Calculations with r2SCAN in the unnamed plane-wave code give the band gap, elastic constant C44 and elastic constant C13 of the 6 crystals that contain oxygen listed below.

| crystal | band gap (eV) | C44 (GPa) | C13 (GPa) |
|---|---|---|---|
| NbO2 (rutile) | 0.000 | 96.8 | 185.52 |
| Ba2ZrNbO6 (P4/mmm) | 0.000 | 84.8 | 95.13 |
| ZrGeO4 (I-4m2) | 3.678 | 43.3 | 143.74 |
| La4Y2O9 (R3) | 4.418 | 65.0 | 85.96 |
| ScGa2InO6 (R3) | 3.558 | 81.5 | 128.88 |
| NaCoO2 (R-3m) | 1.781 | 85.1 | 76.55 |

Crystals with a larger band gap mostly have a lower elastic constant C44. Compare La4Y2O9 with ZrGeO4: a larger band gap for La4Y2O9 (4.418 eV against 3.678 eV) comes with a higher elastic constant C44 (65.0 GPa against 43.3 GPa).